### Minimum direct gaps for a set of crystals that contain caesium

The minimum direct gaps were calculated for 9 crystals that contain caesium. The method is PBE. The program is CP2K 2026.2. The geometries used here were relaxed with another method, PBEsol. Mean atomic mass is fixed by the formula. It is not an output of the calculations.

```
crystal      structure  minimum direct gap (eV)  mean atomic mass (u)
CsRbTiF6          P3m1                    5.041                  42.2
CsLaNb2O7       P4/mmm                    1.812                  51.8
Cs2YAgCl6        Fm-3m                    4.132                  67.5
CsSbO2            C2/c                    2.437                  71.7
Cs2NbCuSe4        Fddd                    2.058                  92.3
Cs2Pt3Se2S2       Fmm2                    1.496                 119.2
Cs2ZrI6          Fm-3m                    1.698                 124.3
CsInTe3         P2_1/c                    1.075                 126.1
Cs3Bi7Se12          Cm                    0.596                 127.7
```

- The largest value of the minimum direct gap is 5.041 eV, for CsRbTiF6. The smallest is 0.596 eV, for Cs3Bi7Se12.
- Crystals with a higher mean atomic mass mostly have a smaller minimum direct gap.
- Compare CsSbO2 and CsLaNb2O7. CsSbO2 has a higher mean atomic mass, 71.7 u against 51.8 u. Yet its minimum direct gap is larger, 2.437 eV against 1.812 eV.
- The mean minimum direct gap is 1.383 eV for the crystals that contain selenium. There are 3 of them. The mean for all other crystals is 2.699 eV.